On the density and mean nearest-neighbour distance of crystals that contain barium

For 7 crystals that contain barium, density and mean nearest-neighbour distance were calculated with PBE in SIESTA 5.4.2 and are tabulated below. The mean atomic mass is taken from the formula rather than computed.

| crystal | density (g/cm³) | mean nearest-neighbour distance (Å) | mean atomic mass (u) |
|---|---|---|---|
| Ba2LaNbO6 (P4/mmm) | 5.872 | 2.293 | 60 |
| BaSrIN (R3m) | 5.074 | 2.928 | 91 |
| BaCu2S2 (I4/mmm) | 5.558 | 2.599 | 66 |
| Ba2CuS3 (P-6) | 3.469 | 2.498 | 72 |
| Ba2IClF2 (P4mm) | 4.824 | 2.907 | 79 |
| Ba2NbSnO6 (P4/mmm) | 6.411 | 2.239 | 58 |
| BaSrNb2O6 (P4/mmm) | 6.137 | 2.213 | 51 |

BaSrIN shows the largest mean nearest-neighbour distance here (2.928 Å), while BaSrNb2O6 shows the smallest (2.213 Å). Broadly, a crystal with a higher mean atomic mass also has a larger mean nearest-neighbour distance. One case against the tendency is Ba2CuS3 versus BaCu2S2: mean atomic mass 72 u against 66 u, but mean nearest-neighbour distance 2.498 Å against 2.599 Å, so the mean nearest-neighbour distance of Ba2CuS3 is smaller.